**Computed elastic constant C44, lattice parameter a and Young's modulus across a set of crystals with the rock-salt structure**

This table reports the elastic constant C44, lattice parameter a and Young's modulus of 14 crystals with the rock-salt structure, calculated with r2SCAN using VASP 6.6.1.

```
crystal	C44 (GPa)	a (Å)	Young's modulus (GPa)
EuTe	15.7	6.54	59
CsH	4.6	6.38	16
SnSb	20.6	6.13	78
SrS	27.5	6.05	86
RbH	7.1	6.01	21
MgTe	34.5	5.94	84
GeSn	12.9	5.74	67
CrTe	24.1	5.73	87
ThS	12.4	5.72	109
CdSe	30.3	5.69	85
HgS	25.3	5.53	44
YS	27.3	5.52	128
ZrC	165.3	4.71	414
LiH	54.6	4.01	101
```

At the upper end of the range of Young's modulus lies ZrC with 414 GPa, and at the lower end CsH with 16 GPa. Crystals with a higher Young's modulus tend to have a smaller lattice parameter a. This does not hold for SrS compared with HgS. With a higher Young's modulus, 86 GPa versus 44 GPa, SrS nonetheless has a larger lattice parameter a, 6.05 Å versus 5.53 Å.